This section reports calculated surface energy, electron affinity and ionisation energy for 8 films with (110) faces that contain nitrogen. All values come from PBE calculations carried out in VASP.

```
crystal       crystal structure    film  surface energy (J/m²)  electron affinity (eV)  ionisation energy (eV)
Y2Sc3N5(110)             I4/mmm   9.4 Å                   0.92                   3.084                     3.2
MgHfN2(110)               I-42d   8.6 Å                   1.76                   2.673                     3.9
InN(110)            zinc blende  10.7 Å                   1.26                   4.793                     5.2
BN(110)             zinc blende  12.8 Å                   2.78                   4.163                     6.7
YScInN3(110)               I4mm   4.7 Å                   0.82                   3.059                     3.6
Sc4InN5(110)             I4/mmm   6.8 Å                   1.05                   2.804                     3.8
YScN2(110)               P4/mmm  21.3 Å                   0.90                   3.166                     3.2
ScInN2(110)              P4/mmm   9.2 Å                   0.85                   3.840                     3.9
```

A mean ionisation energy of 3.5 eV is found for the 5 crystals that contain scandium, and one of 5.3 eV for those that do not. On balance, a higher surface energy goes with a higher ionisation energy in this set. Y2Sc3N5(110) and ScInN2(110) illustrate an exception: the surface energy of Y2Sc3N5(110) (0.92 J/m²) is higher than that of ScInN2(110) (0.85 J/m²), but the ionisation energy of Y2Sc3N5(110) (3.2 eV) is lower than that of ScInN2(110) (3.9 eV).